This table holds the band gaps that I calculated for 12 crystals of three elements. The calculations were done with mBJ in VASP. For the structures, I used those obtained earlier by relaxation with PBEsol. Unlike the other values, the mean atomic mass follows from the formula alone.

```
crystal          structure  band gap (eV)  mean atomic mass (u)
Li2HfO3               Immm           5.70                 40.06
KScO2                 R-3m           5.25                 29.01
MgGa2O4               Imma           4.94                 32.54
ScInO3                C2/m           4.82                 41.55
AlIn2N3              P-3m1           2.14                 49.77
NaYS2                 R-3m           3.24                 44.00
KTaO3     cubic perovskite           3.50                 53.61
Al2GaAs3              Imm2           2.18                 58.08
Al2InP3              I-4m2           2.35                 43.62
ScGa5N6                 Cm           3.40                 39.80
Al2InAs3            Cmc2_1           2.04                 65.59
GaAlN2                R-3m           3.78                 31.18
```

On the whole, a higher mean atomic mass goes with a smaller band gap in this table. An exception is Li2HfO3: its mean atomic mass (40.06 u) is higher than that of GaAlN2 (31.18 u), yet its band gap (5.70 eV) is larger than that of GaAlN2 (3.78 eV).